Using GPAW at the RPBE level, I obtained the density and volume per atom for 9 crystals that contain aluminium, as tabulated below. Note on the mass column: these values follow from the formulas and were not computed.

```
crystal      structure  density (g/cm³)  volume per atom (Å³)  mean atomic mass (u)
Li3Al2            R-3m             1.49                 16.73                 14.96
LiAl             Fd-3m             1.70                 16.54                 16.96
Al5GaP6           Pmm2             2.52                 21.41                 32.54
AlGa2P3          I-4m2             3.31                 21.66                 43.23
NbAl5           P6_322             3.78                 16.68                 37.97
CeAl4           I4/mmm             3.93                 20.98                 49.61
TaAl5           P6_322             5.25                 16.65                 52.64
AlCo             P2_13             5.73                 12.45                 42.96
Ca3Hf3Al2C2      P-4m2             5.77                 21.13                 73.37
```

In terms of volume per atom, AlGa2P3 (21.66 Å³) and AlCo (12.45 Å³) mark the two ends of the set. The mean atomic mass does not follow the volume per atom in any clear way here. Although the volume per atom of Al5GaP6 (21.41 Å³) is close to that of Ca3Hf3Al2C2 (21.13 Å³), their mean atomic masses differ markedly, at 32.54 u and 73.37 u.